**Computed band gap, work function and surface energy for films that contain oxygen**

Each of the 8 films that contain oxygen below is given with its band gap, work function and surface energy. These were calculated with r2SCAN in VASP.

```
crystal	crystal structure	film	band gap (eV)	work function (eV)	surface energy (J/m²)
AlAgO2(10-10)	R-3m	5.0 Å	0.0	5.0	1.745
CrO2(100)	P4_2/mnm	11.0 Å	0.0	6.6	1.324
IrO2(110)	Pa-3	8.6 Å	0.0	5.3	2.284
VO2(100)	Pnma	18.5 Å	0.0	6.0	0.518
TiWO4(100)	I-4m2	3.9 Å	0.0	4.0	0.925
Ag2PdO2(010)	Immm	4.6 Å	0.0	5.0	0.938
RuO2(110)	rutile	12.6 Å	0.0	5.5	1.406
Ba2IrO4(100)	I4/mmm	8.0 Å	0.0	3.1	0.979
```

Of these crystals, IrO2(110) has the highest surface energy, at 2.284 J/m². VO2(100) has the lowest surface energy, at 0.518 J/m². No clear link between surface energy and work function appears in these data.